## Calculated effective hole mass, mean nearest-neighbour distance and density for crystals of space group C2/m

Below are effective hole mass, mean nearest-neighbour distance and density for 11 crystals of space group C2/m. The values come from r2SCAN calculations run in VASP.

```
crystal,hole mass (mₑ),mean nearest-neighbour distance (Å),density (g/cm³)
GaInS3,0.318,2.339,4.3
La4Y2O9,1.990,2.330,6.3
Y2Sc2AlN5,0.426,2.183,4.9
TaSeN,0.852,2.116,7.4
YScGaN3,0.465,2.111,5.6
YScAlN3,0.424,2.095,4.8
ZrHf2GeO8,2.030,1.974,7.7
HfTiGe2O8,1.698,1.922,6.6
Zr2HfSiO8,2.366,1.914,6.3
YScBN3,1.172,1.800,4.7
Sn2SO5,1.282,1.761,5.0
```

The table shows a tendency: a larger effective hole mass goes mostly with a higher density. La4Y2O9 and TaSeN go against this. La4Y2O9 has the larger effective hole mass (1.990 mₑ against 0.852 mₑ), yet its density is lower: 6.3 g/cm³ against 7.4 g/cm³. Averaged over the 5 crystals that contain oxygen, the effective hole mass comes to 1.873 mₑ. Over the others it comes to 0.609 mₑ.